## Computed maximum gap near the Fermi level and substitution energy for point defects in crystals that contain zinc

We calculated the maximum gap near the Fermi level and substitution energy of 11 point defects in crystals that contain zinc with r2SCAN, using VASP, and collected the results in the table.

```
crystal	crystal structure	defect	max. gap near the Fermi level (eV)	substitution energy (eV)
MgZn2O3	P3m1	Ag-doped, cell of 48 atoms	1.252	4.186
ZnCd3O4	P-43m	Mg-doped, cell of 32 atoms	0.333	-2.550
ZnAg2GeSe4	I-4	Ga-doped, cell of 40 atoms	0.691	-0.461
ZnS	P6_3mc	Ca-doped, cell of 32 atoms	2.658	-1.496
InGaZnO4	R3m	Mg-doped, cell of 28 atoms	2.196	-0.113
Zn2CdTe3	P3m1	Cu-doped, cell of 24 atoms	1.299	1.279
Mg2ZnCdSe4	I-42m	I-doped, cell of 32 atoms	2.120	1.965
Zn7TeSe2S4	R3m	Ga-doped, cell of 42 atoms	0.451	1.772
ZnO	wurtzite	Co-doped, cell of 48 atoms	0.912	1.098
ZnSe	wurtzite	Ag-doped, cell of 36 atoms	1.705	2.203
Cu2ZnSnS4	Pmn2_1	Ga-doped, cell of 32 atoms	0.513	1.020
```

The substitution energy does not follow the maximum gap near the Fermi level in any clear way here. The maximum gap near the Fermi level ranges from 0.333 eV for Mg-doped ZnCd3O4 up to 2.658 eV for Ca-doped ZnS. We treat the defects as neutral and take the pure elements as the source and sink of atoms for their energies.